### Crystals that contain lead and their calculated formation energy, density and volume per atom

This table reports calculated formation energy, density and volume per atom for 7 crystals that contain lead. The calculations were made with PBE in GPAW 26.7.0.

| crystal | formation energy (eV/atom) | density (g/cm³) | volume per atom (Å³) |
|---|---|---|---|
| BaCdPbO4 (I4mm) | -1.253 | 7.351 | 16.81 |
| Sn2Pb6SeS7 (Imm2) | -0.510 | 6.872 | 26.94 |
| K2PbPCl (Cmmm) | -0.659 | 3.387 | 34.50 |
| CdPb2Se3 (P-3m1) | -0.527 | 7.648 | 27.64 |
| Sr2GaIn2Pb (P3m1) | -0.409 | 5.979 | 31.56 |
| ZnPb2S3 (P-3m1) | -0.467 | 6.864 | 23.22 |
| Hf2PbC (P6_3/mmc) | -0.659 | 13.122 | 18.23 |

- Among these crystals, the volume per atom reaches its maximum of 34.50 Å³ for K2PbPCl and its minimum of 16.81 Å³ for BaCdPbO4.
- A larger volume per atom usually goes with a lower density in this table.
- CdPb2Se3 does not fit this tendency: its volume per atom is larger than that of ZnPb2S3 (27.64 Å³ against 23.22 Å³), yet its density is higher (7.648 g/cm³ against 6.864 g/cm³).
- Density is mean atomic mass over volume per atom, so the larger volume per atom of CdPb2Se3 is outweighed by its mean atomic mass of 127.3 u, compared with 96.0 u for ZnPb2S3. This makes CdPb2Se3 the denser crystal.